Each row is one of 13 zinc vacancies, and the columns give its defect formation energy, maximum shift of a host atom and outward shift of the neighbours as calculated with PBEsol using the unnamed code.

| crystal | crystal structure | defect | defect formation energy (eV) | max. shift of a host atom (Å) | mean outward shift of neighbours (Å) |
|---|---|---|---|---|---|
| CaZn5O6 | P3m1 | Zn vacancy (site 4 of 5), cell of 35 atoms | 5.44 | 0.313 | 0.305 |
| ScZn3GaO6 | R3m | Zn vacancy (site 3 of 3), cell of 32 atoms | 5.71 | 0.326 | 0.271 |
| Mg2Zn5O7 | R3m | Zn vacancy (site 3 of 5), cell of 41 atoms | 5.53 | 0.233 | 0.216 |
| MgZn2O3 | P6_3mc | Zn vacancy (site 1 of 2), cell of 47 atoms | 5.70 | 0.293 | 0.188 |
| Ti2ZnCdO6 | R3 | Zn vacancy, cell of 39 atoms | 5.66 | 0.164 | 0.146 |
| Mg3Zn3SeS5 | P3m1 | Zn vacancy (site 2 of 3), cell of 47 atoms | 4.28 | 0.172 | 0.060 |
| Zn2Cd3TeS4 | I-4m2 | Zn vacancy, cell of 29 atoms | 3.34 | 0.271 | 0.028 |
| BaZnAsF | P4/nmm | Zn vacancy, cell of 31 atoms | 1.75 | 0.084 | −0.026 |
| Zn3TeSeS | P3m1 | Zn vacancy (next to 1 S and 3 Se), cell of 35 atoms | 2.84 | 0.175 | −0.097 |
| MgZnTe2 | R3m | Zn vacancy (site 1 of 2), cell of 31 atoms | 2.58 | 0.252 | −0.110 |
| Zn5CdTeSe5 | Cm | Zn vacancy (site 3 of 5), cell of 35 atoms | 2.97 | 0.255 | −0.124 |
| NaScZn4As4 | P2/m | Zn vacancy (7-fold site), cell of 29 atoms | 1.34 | 0.241 | −0.127 |
| ThZn4 | I4/mmm | Zn vacancy (5-fold site), −1.5% biaxial strain in the (001) plane, cell of 24 atoms | 1.08 | 0.355 | −0.251 |

Among these crystals, the Zn vacancy in ThZn4 has the lowest defect formation energy (1.08 eV) and the Zn vacancy in ScZn3GaO6 the highest (5.71 eV). Compare the defect formation energy and outward shift of the neighbours columns: a higher defect formation energy tends to go with a larger outward shift of the neighbours. One pair that goes against it is the Zn vacancy in MgZn2O3 (defect formation energy 5.70 eV, outward shift of the neighbours 0.188 Å) and the Zn vacancy in CaZn5O6 (defect formation energy 5.44 eV, outward shift of the neighbours 0.305 Å). The Zn vacancy in MgZn2O3 has the higher defect formation energy, yet its outward shift of the neighbours is smaller. Mean defect formation energy: 5.61 eV for the 5 crystals that contain oxygen, 2.52 eV for all others. We treat the defects as neutral and take the pure elements as the source and sink of atoms for their energies.